## Density of states near the Fermi level, density and mean nearest-neighbour distance across crystals that contain germanium

So what we're looking at is density of states near the Fermi level, density and mean nearest-neighbour distance for 7 crystals that contain germanium, all calculated with PBEsol in the unnamed code.

| crystal | structure | DOS within 0.2 eV of the Fermi level (states/eV per atom) | density (g/cm³) | mean nearest-neighbour distance (Å) |
|---|---|---|---|---|
| Si2GeSnC2 | Imm2 | 0.25 | 5.0 | 2.019 |
| Hf2GeSnC2 | Imm2 | 0.26 | 8.4 | 2.245 |
| Hf2Ge | I4/mcm | 0.39 | 12.7 | 2.743 |
| BaCo2Ge2 | I4/mmm | 0.39 | 7.1 | 2.509 |
| Co3PdSi2Ge2 | Pm | 0.40 | 7.8 | 2.304 |
| Co4SiGe3 | Cm | 0.52 | 8.0 | 2.337 |
| Sc2Ge | P6_3/mmc | 1.33 | 4.7 | 2.799 |

Among these crystals, Sc2Ge has the highest density of states near the Fermi level, 1.33 states/eV per atom, while Si2GeSnC2 has the lowest, 0.25 states/eV per atom. If you sort by density of states near the Fermi level, you'll see that the mean nearest-neighbour distance mostly goes up along with it, so a higher density of states near the Fermi level tends to come with a larger mean nearest-neighbour distance. Not every crystal fits, though. Co4SiGe3 has a density of states near the Fermi level of 0.52 states/eV per atom against 0.39 states/eV per atom for Hf2Ge, but its mean nearest-neighbour distance, at 2.337 Å, is smaller than the 2.743 Å of Hf2Ge.